For 11 crystals that contain tin, longitudinal speed of sound, mean nearest-neighbour distance and bulk modulus were calculated with rigid-ion Morse, using LAMMPS 22 Jul 2025. The table gives the results.

| crystal | longitudinal speed of sound (km/s) | mean nearest-neighbour distance (Å) | bulk modulus (GPa) |
|---|---|---|---|
| Ba2Sn3O8 (C2/m) | 4.8 | 2.1297 | 89.4 |
| Ba3SrSn2O8 (Amm2) | 5.1 | 2.2242 | 101.8 |
| BaSnO3 (cubic perovskite) | 6.2 | 2.2335 | 154.1 |
| Ba3ZrSn2O9 (P4/mmm) | 6.5 | 2.2382 | 162.8 |
| SrSnO3 (cubic perovskite) | 6.7 | 2.2025 | 155.2 |
| BaSr2TiSn2O9 (P-3m1) | 6.7 | 2.1661 | 158.3 |
| ZrSi2SnO8 (Cm) | 6.8 | 1.6928 | 85.0 |
| SnO2 (Pbca) | 6.9 | 2.0221 | 189.3 |
| SnSiO4 (P6_3mc) | 7.1 | 1.6619 | 97.5 |
| SnSiO4 (Cmmm) | 8.5 | 1.8422 | 259.3 |
| SiGe2SnO8 (Pmmm) | 8.7 | 1.8727 | 268.5 |

SiGe2SnO8 has the highest longitudinal speed of sound in the table, 8.7 km/s. Ba2Sn3O8 has the lowest, 4.8 km/s. Mostly, the longitudinal speed of sound is lower in crystals whose mean nearest-neighbour distance is larger.

Against the trend, Ba3ZrSn2O9 has a larger mean nearest-neighbour distance than Ba2Sn3O8, 2.2382 Å against 2.1297 Å, and a longitudinal speed of sound that is higher, 6.5 km/s against 4.8 km/s. The same break shows for SiGe2SnO8 against ZrSi2SnO8. With the larger mean nearest-neighbour distance, 1.8727 Å against 1.6928 Å, SiGe2SnO8 still has a longitudinal speed of sound that is higher, 8.7 km/s against 6.8 km/s. Averaged over the 4 crystals that contain silicon, the longitudinal speed of sound comes to 7.8 km/s. Over the others it comes to 6.1 km/s. Similar mean nearest-neighbour distance does not mean similar longitudinal speed of sound. For Ba3SrSn2O8 and SrSnO3, the mean nearest-neighbour distance is 2.2242 Å and 2.2025 Å, the longitudinal speed of sound 5.1 km/s and 6.7 km/s.